Calculated density and volume per atom of crystals that contain indium

Using rev-vdW-DF2 in VASP, we calculated the density and volume per atom of 12 crystals that contain indium, and the results are collected in the table below. The figure for mean atomic mass is no product of the calculations: the formula fixes it.

| crystal | structure | density (g/cm³) | volume per atom (Å³) | mean atomic mass (u) |
|---|---|---|---|---|
| InBN2 | Pmmn | 5.621 | 11.348 | 38 |
| YScIn2N4 | R3m | 6.765 | 12.872 | 52 |
| GaInO2 | Pna2_1 | 5.585 | 16.094 | 54 |
| InS | C2/m | 5.166 | 23.606 | 73 |
| GaInSe2 | I4/mcm | 5.548 | 25.626 | 86 |
| GaIn7WSe7 | P3m1 | 6.053 | 27.608 | 101 |
| AlInAsCl | R3m | 3.614 | 28.970 | 63 |
| In8Se7S | Pm | 5.297 | 29.458 | 94 |
| In2Te3 | R-3m | 6.594 | 30.846 | 122 |
| Ga3InTe4 | P3m1 | 5.424 | 31.933 | 104 |
| In4Te2SeS | Cm | 5.327 | 32.167 | 103 |
| InSb3Te6 | Cm | 6.405 | 32.294 | 125 |

The volume per atom spans the range from 11.348 Å³ for InBN2 to 32.294 Å³ for InSb3Te6. Where the mean atomic mass is higher, the volume per atom is usually larger as well. The trend is not without exceptions. The mean atomic mass of GaInSe2 is higher than that of AlInAsCl, 86 u compared with 63 u, but the volume per atom of GaInSe2 is smaller: 25.626 Å³ against 28.970 Å³. If the table is split in two, the 4 crystals that contain tellurium average 31.810 Å³ in volume per atom, while the remaining ones average 21.948 Å³.